For 8 crystals that contain oxygen, the elastic constant C44 and Debye temperature given below were obtained from PBE calculations performed in GPAW 26.7.0. The mean atomic mass is not a result of the calculations but follows directly from the chemical formula.

| crystal | structure | mean atomic mass (u) | C44 (GPa) | elastic Debye temperature (K) |
|---|---|---|---|---|
| GeO2 | P4_12_12 | 34.88 | 41.71 | 329.1 |
| ZrHfPb2O6 | P4/mmm | 78.01 | 67.20 | 413.1 |
| YAlO3 | P3m1 | 32.78 | 36.58 | 444.2 |
| TiSiO4 | F-43m | 23.32 | 33.83 | 454.3 |
| Ba2Ta2O7 | Fd-3m | 68.05 | 104.08 | 456.9 |
| YAsO4 | I4_1/amd | 37.97 | 60.09 | 476.6 |
| CaHfO3 | cubic perovskite | 53.31 | 67.56 | 524.7 |
| SrTi2SnO6 | Fm-3m | 39.81 | 97.78 | 608.0 |

For the majority of entries, a higher elastic constant C44 is accompanied by a higher mean atomic mass. SrTi2SnO6 and ZrHfPb2O6 depart from this tendency. SrTi2SnO6 has the higher elastic constant C44 (97.78 GPa against 67.20 GPa), yet its mean atomic mass (39.81 u) is lower than that of ZrHfPb2O6 (78.01 u).